The table lists the mean nearest-neighbour distance, band gap and ionisation energy of 10 single layers that contain sulfur. The values were calculated with SCAN in VASP 6.6.1.

```
crystal   mean nearest-neighbour distance (Å)  band gap (eV)  ionisation energy (eV)
PtS2                                    2.372            2.2                   6.655
Bi2S3                                   2.781            1.3                   6.641
GaS                                     2.331            2.8                   6.463
ZrS3                                    2.336            1.5                   6.322
CaAl2S4                                 2.289            2.3                   5.607
MgAl2S4                                 2.257            2.5                   5.569
W3Se4S2                                 2.450            1.8                   5.461
BeAl2S4                                 2.228            2.2                   5.384
BiSbTe2S                                2.950            0.9                   5.299
ZnAl2S4                                 2.250            2.0                   5.294
```

The band gap and the mean nearest-neighbour distance tend to move in opposite directions. A larger band gap usually goes with a smaller mean nearest-neighbour distance. The tendency does not hold for GaS and BeAl2S4. The band gap of GaS is larger: 2.8 eV against 2.2 eV. But its mean nearest-neighbour distance is larger: 2.331 Å against 2.228 Å. Of the crystals in the table, BiSbTe2S has the largest mean nearest-neighbour distance, at 2.950 Å. BeAl2S4 has the smallest, at 2.228 Å.